We look at 18 crystals of space group P-43m. The table gives their volume per atom and density. The values were calculated in Quantum ESPRESSO with LDA. Note the mean atomic mass column. It is taken from the formula, not from the calculations.

<table>
<tr><th>crystal</th><th>mean atomic mass (u)</th><th>volume per atom (Å³)</th><th>density (g/cm³)</th></tr>
<tr><td>AlIn3Sb4</td><td>107.31</td><td>32.050</td><td>5.56</td></tr>
<tr><td>BeCd3Te4</td><td>107.08</td><td>29.584</td><td>6.01</td></tr>
<tr><td>Al3InSb4</td><td>85.35</td><td>29.559</td><td>4.79</td></tr>
<tr><td>NaLiZn3Te4</td><td>81.83</td><td>26.961</td><td>5.04</td></tr>
<tr><td>In4SbP3</td><td>84.25</td><td>26.723</td><td>5.23</td></tr>
<tr><td>CdHg3S4</td><td>105.30</td><td>24.490</td><td>7.14</td></tr>
<tr><td>Al4As3P</td><td>45.46</td><td>21.762</td><td>3.47</td></tr>
<tr><td>Si7Sn</td><td>39.41</td><td>21.099</td><td>3.10</td></tr>
<tr><td>Ni4Si5Ge3</td><td>49.42</td><td>13.553</td><td>6.06</td></tr>
<tr><td>AlB3P4</td><td>22.91</td><td>13.415</td><td>2.84</td></tr>
<tr><td>Ti3TaC4</td><td>46.57</td><td>12.790</td><td>6.05</td></tr>
<tr><td>Al4AsN3</td><td>28.11</td><td>12.743</td><td>3.66</td></tr>
<tr><td>ScGa3N4</td><td>38.77</td><td>11.764</td><td>5.47</td></tr>
<tr><td>SiGe3C4</td><td>36.75</td><td>11.227</td><td>5.44</td></tr>
<tr><td>ScAl3N4</td><td>22.74</td><td>11.046</td><td>3.42</td></tr>
<tr><td>NaLi7O4</td><td>11.30</td><td>8.405</td><td>2.23</td></tr>
<tr><td>ScB3N4</td><td>16.68</td><td>7.564</td><td>3.66</td></tr>
<tr><td>AlB3N4</td><td>14.43</td><td>6.835</td><td>3.51</td></tr>
</table>

The volume per atom ranges from 6.835 Å³ for AlB3N4 to 32.050 Å³ for AlIn3Sb4. The mean atomic mass and the volume per atom mostly rise together. A crystal with a higher mean atomic mass usually has a larger volume per atom. Compare ScGa3N4 and AlB3P4. The mean atomic mass is higher for ScGa3N4, 38.77 u against 22.91 u. Still, the volume per atom of ScGa3N4 is smaller, 11.764 Å³ against 13.415 Å³. The mean volume per atom is 29.444 Å³ for the 3 crystals that contain indium. For the others it is 15.549 Å³. Going down the group in ScB3N4 7.564 Å³, ScAl3N4 11.046 Å³, ScGa3N4 11.764 Å³, the volume per atom rises step by step.

Keep in mind that volumes from LDA are usually slightly smaller than measured ones. The densities are therefore slightly too high.